The table lists lattice parameter a, Debye temperature, Poisson's ratio and formation energy for 9 crystals with the cubic perovskite structure. All values were calculated with PET-OMat-S in UPET.

```
crystal	a (Å)	elastic Debye temperature (K)	Poisson's ratio	formation energy (eV/atom)
KVH3	3.923	521.2	0.213	-0.03
RbPbBr3	5.982	128.4	0.319	-1.38
RbHgBr3	5.648	127.4	0.345	-1.07
RbSnBr3	5.877	145.7	0.315	-1.31
TlGeI3	5.923	132.0	0.299	-0.51
KNbH3	4.057	468.5	0.212	0.14
KCuH3	3.724	522.9	0.209	0.03
CsHgCl3	5.400	160.7	0.326	-1.34
CsBaI3	6.791	84.8	0.354	-1.77
```

On the whole, Poisson's ratio runs against formation energy: where the formation energy is higher, the Poisson's ratio tends to be lower. Compare RbHgBr3 with RbPbBr3. RbHgBr3 has the higher formation energy, -1.07 eV/atom against -1.38 eV/atom, and still its Poisson's ratio of 0.345 is higher than the 0.319 of RbPbBr3. The 3 crystals that contain potassium have a mean formation energy of 0.05 eV/atom, the others one of -1.23 eV/atom. At the top of the range in formation energy stands KNbH3 with 0.14 eV/atom. At the bottom stands CsBaI3 with -1.77 eV/atom.